### The distance to the site's neighbours and change in volume per atom of point defects in crystals that contain indium from calculation

For each of 8 point defects in crystals that contain indium, the table gives the distance to the site's neighbours and change in volume per atom as calculated with SevenNet-0+D3(BJ) in SevenNet.

```
crystal      crystal structure                      defect  mean distance to neighbours (Å)  change in volume (%)
GaInN2                     R3m                       25% S                             2.50                  11.6
Ga4InAs3P2                 R3m                    16.7% Bi                             2.77                   3.6
InGaZnO4                   R3m   F-doped, cell of 28 atoms                             2.31                   2.0
In4Te2SeS                 P3m1  As-doped, cell of 32 atoms                             2.64                   0.5
Y2ScInN4                  P4mm   C-doped, cell of 32 atoms                             2.34                   0.3
AlGa5In2Se8               P3m1  Si-doped, cell of 64 atoms                             2.42                  -0.4
AlIn5As6                    Cm   P-doped, cell of 36 atoms                             2.50                  -0.7
In5Sb4As                 I-4m2                      10% Ti                             2.68                  -1.7
```

The largest change in volume per atom in the table belongs to GaInN2 with 25% S (11.6 %), the smallest to In5Sb4As with 10% Ti (-1.7 %). The change in volume per atom does not follow the distance to the site's neighbours in any clear way here. I split the table into the 4 crystals that contain gallium and the others. The mean change in volume per atom is 4.2 % in the first group and -0.4 % in the second.